Formation energy and elastic constant C44 calculated for crystals that contain barium

The table contains 11 crystals that contain barium together with their formation energy and elastic constant C44, which were calculated with SevenNet-l3i5 in SevenNet 0.13.0.

\begin{tabular}{lrr}
\hline
crystal & formation energy (eV/atom) & C44 (GPa) \\
\hline
BaNiSe2 (R-3m) & -0.792 & 21 \\
BaTiS3 (P3m1) & -1.318 & 28 \\
Ba6GaBiO2 (P4/mmm) & -1.379 & 12 \\
BaLaRu2O6 (Fm-3m) & -1.836 & 50 \\
Ba2TaSnO6 (P4/mmm) & -2.542 & 69 \\
Ba3HfSn2O9 (P4/mmm) & -2.591 & 90 \\
BaHfAl2O6 (P4/mmm) & -2.848 & 117 \\
Ba2TiNbO6 (P4/mmm) & -2.929 & 83 \\
BaHf2PbO6 (P4/mmm) & -2.959 & 73 \\
Ba2SrZr3O9 (P-3m1) & -3.217 & 94 \\
BaSr2Hf3O9 (P-3m1) & -3.371 & 108 \\
\hline
\end{tabular}

BaNiSe2 had the highest formation energy of all the crystals, -0.792 eV/atom, whereas the formation energy of BaSr2Hf3O9 was the lowest, -3.371 eV/atom. Crystals with a higher formation energy tended to have a lower elastic constant C44. The trend was broken by Ba3HfSn2O9 and BaHf2PbO6: although the formation energy of Ba3HfSn2O9 (-2.591 eV/atom) was higher than that of BaHf2PbO6 (-2.959 eV/atom), its elastic constant C44 (90 GPa) was higher than that of BaHf2PbO6 (73 GPa). Averaged over the 4 crystals that contain hafnium, the formation energy was -2.942 eV/atom. For the other crystals it was -2.002 eV/atom.

These calculations did not show whether all of these crystals can actually be made, and some of them exist only on paper.